Elastic constant C13, mean nearest-neighbour distance, elastic constant C12 and Debye temperature for a set of crystals of space group P-3m1

Listed here are the elastic constant C13, mean nearest-neighbour distance, elastic constant C12 and Debye temperature of 18 crystals of space group P-3m1. All values were obtained from SevenNet-l3i5 calculations run in SevenNet 0.13.0.

| crystal | C13 (GPa) | mean nearest-neighbour distance (Å) | C12 (GPa) | elastic Debye temperature (K) |
|---|---|---|---|---|
| ZnCu2SiO4 | 118 | 1.88 | 106 | 386 |
| ScGaCu2O4 | 107 | 1.91 | 82 | 438 |
| YScAl2O6 | 143 | 1.93 | 125 | 669 |
| LaYAl2O6 | 140 | 1.96 | 125 | 474 |
| BaSr2Ti3O9 | 96 | 2.15 | 99 | 615 |
| Sr3MgNb2O9 | 83 | 2.16 | 90 | 498 |
| TiNb2N3 | 241 | 2.18 | 187 | 531 |
| Hf2TaC3 | 168 | 2.28 | 148 | 515 |
| Ba3Zr2SnO9 | 93 | 2.28 | 88 | 501 |
| Co2RuSi6 | 152 | 2.30 | 145 | 294 |
| Hf8Al4CN3 | 105 | 2.42 | 105 | 326 |
| Al3Ni2Ru | 136 | 2.52 | 147 | 393 |
| Al3Ni2Rh | 119 | 2.53 | 138 | 342 |
| ScGa2InSe6 | 10 | 2.59 | 20 | 157 |
| ZnNiSn2 | 45 | 2.60 | 50 | 210 |
| Ge2SnTeSe2 | 39 | 2.92 | 26 | 251 |
| In3Te2S | 35 | 2.99 | 33 | 176 |
| Ag3Bi2SbTe6 | 38 | 3.06 | 35 | 161 |

Of all entries, YScAl2O6 has the highest Debye temperature, at 669 K, while ScGa2InSe6 has the lowest Debye temperature, at 157 K. Where a crystal has a larger mean nearest-neighbour distance than another, its Debye temperature is in most cases lower. An exception is found for TiNb2N3 and ZnCu2SiO4: TiNb2N3 has the larger mean nearest-neighbour distance of the two (2.18 Å against 1.88 Å), yet its Debye temperature is higher (531 K against 386 K). Similar mean nearest-neighbour distance does not mean similar Debye temperature here: ScGaCu2O4 and YScAl2O6 are at 1.91 Å and 1.93 Å in mean nearest-neighbour distance, but at 438 K and 669 K in Debye temperature.